**Minimum direct gaps in a set of crystals of three elements**

In the following table I have gathered the minimum direct gaps of 13 crystals of three elements, which were obtained from PBE calculations carried out in GPAW 26.7.0. These calculations start from crystal structures which had been relaxed with PBEsol beforehand. It should be said that the mean atomic mass does not come from the calculations but simply from the formula of each crystal.

```
crystal         structure  minimum direct gap (eV)  mean atomic mass (u)
SrAgAs           P4_2/mmc                      0.7                    90
CdZnS2              P-4m2                      1.5                    60
HfSnO4             P4/mmm                      1.0                    60
In4GeO8              C2/m                      1.4                    51
Cr2WSi6              C222                      0.4                    51
ScInN2               Cmmm                      1.3                    47
Si3SnC4                Cm                      2.3                    31
CaTiO3   cubic perovskite                      2.4                    27
GaB4P5                 Cm                      0.6                    27
Al3GaO6                Cm                      4.2                    25
Mg5ZnO6              Cmmm                      3.9                    24
Li7NbO6                R3                      4.1                    17
AlHO2                Pa-3                      5.5                    15
```

There is a tendency in the table for a higher mean atomic mass to go together with a smaller minimum direct gap, even if not every crystal fits it. One exception can be seen when comparing CdZnS2 with GaB4P5. Although CdZnS2 has the higher mean atomic mass (60 u against 27 u), its minimum direct gap of 1.5 eV is larger than that of GaB4P5, which is 0.6 eV. The mean minimum direct gap of the other crystals is 1.1 eV, while the 7 that contain oxygen reach a mean of 3.2 eV. The two ends of the range of minimum direct gap are AlHO2, with the largest minimum direct gap of 5.5 eV, and Cr2WSi6, with the smallest minimum direct gap of 0.4 eV.